Mean nearest-neighbour distance, density and density of states near the Fermi level in a set of crystals that contain selenium

For 7 crystals that contain selenium, the mean nearest-neighbour distance, density and density of states near the Fermi level given below were calculated with PBEsol using Quantum ESPRESSO. The mean atomic mass was obtained from the chemical formula rather than from the calculations.

| crystal | structure | mean atomic mass (u) | mean nearest-neighbour distance (Å) | density (g/cm³) | DOS within 0.2 eV of the Fermi level (states/eV per atom) |
|---|---|---|---|---|---|
| Ba2ZrTiSe6 | P-3m1 | 88.76 | 2.76 | 5.7 | 0.309 |
| PdSe | zinc blende | 92.70 | 2.43 | 7.0 | 0.869 |
| ZrTiSe4 | P-4m2 | 75.83 | 2.61 | 5.7 | 0.131 |
| Pd4Se | P-42_1c | 100.93 | 2.45 | 10.9 | 0.455 |
| BaBiSe2Br | I4mm | 116.83 | 3.02 | 5.6 | 0.259 |
| Cd2TeSe | P-6m2 | 107.85 | 2.90 | 7.1 | 0.167 |
| Cu4TeSeS2 | P-6m2 | 65.61 | 2.48 | 6.7 | 0.688 |

BaBiSe2Br has the largest mean nearest-neighbour distance in the table, 3.02 Å, and PdSe the smallest, 2.43 Å. Comparing any two crystals, the one with the higher density of states near the Fermi level usually has the smaller mean nearest-neighbour distance. The tendency does not hold for BaBiSe2Br and ZrTiSe4. Although BaBiSe2Br has the higher density of states near the Fermi level, 0.259 states/eV per atom compared with 0.131 states/eV per atom, its mean nearest-neighbour distance of 3.02 Å is larger than the 2.61 Å of ZrTiSe4.